Calculated formation energy, degree of spin polarisation near the Fermi level, density of states near the Fermi level and net spin moment per atom for crystals of space group Cmcm

This page collects calculated values of formation energy, degree of spin polarisation near the Fermi level, density of states near the Fermi level and net spin moment per atom for 6 crystals of space group Cmcm. All calculations were carried out in VASP with PBEsol.

\begin{tabular}{lrrrr}
\hline
crystal & formation energy (eV/atom) & degree of spin polarisation (\%) & DOS within 0.2 eV of the Fermi level (states/eV per atom) & net moment per atom (μB) \\
\hline
ThMnSe3 & -1.178 & 29 & 0.22 & 1.0 \\
LaCrGe2 & -0.407 & 14 & 0.63 & 0.8 \\
ThCrSe3 & -1.148 & 59 & 0.55 & 0.7 \\
YCrGe2 & -0.315 & 4 & 0.65 & 0.7 \\
ScCrGe2 & -0.187 & 7 & 0.79 & 0.4 \\
CoCu3 & 0.113 & 60 & 0.79 & 0.4 \\
\hline
\end{tabular}

A consistent increase of the net spin moment per atom is seen down the group: ScCrGe2 0.4 μB, YCrGe2 0.7 μB, LaCrGe2 0.8 μB. The net spin moments per atom and densities of states near the Fermi level broadly run against each other: where the net spin moment per atom is larger, the density of states near the Fermi level is mostly lower. LaCrGe2 and ThCrSe3 run counter to this tendency. LaCrGe2 has the larger net spin moment per atom of the two, 0.8 μB against 0.7 μB, but a higher density of states near the Fermi level, 0.63 states/eV per atom against 0.55 states/eV per atom.